We calculated the work function and mean nearest-neighbour distance of 15 single layers with PBEsol in VASP. The results are collected in the table.

| crystal | work function (eV) | mean nearest-neighbour distance (Å) |
|---|---|---|
| ReMoTe4 | 4.427 | 2.682 |
| Ga2Te2Se | 5.074 | 2.663 |
| Zr2Se3S | 5.341 | 2.622 |
| Zr2WSnSe8 | 5.197 | 2.592 |
| ReMoSe4 | 4.319 | 2.504 |
| NbWSe3S | 5.527 | 2.480 |
| Ta2SeS3 | 5.798 | 2.476 |
| TaNbSb2S8 | 5.540 | 2.475 |
| GaP | 5.612 | 2.452 |
| ReMoS4 | 4.479 | 2.380 |
| YF | 3.030 | 2.348 |
| Ge | 4.623 | 2.334 |
| CrAsS4 | 5.710 | 2.232 |
| FeS | 4.866 | 2.147 |
| Cr2FeNiO8 | 7.103 | 1.875 |

- Cr2FeNiO8 shows the largest work function in the table, 7.103 eV, while YF shows the smallest, 3.030 eV.
- In this table, the work function and the mean nearest-neighbour distance show no clear relation.
- The mean work function is 4.408 eV for the 3 crystals that contain molybdenum and 5.285 eV for all others.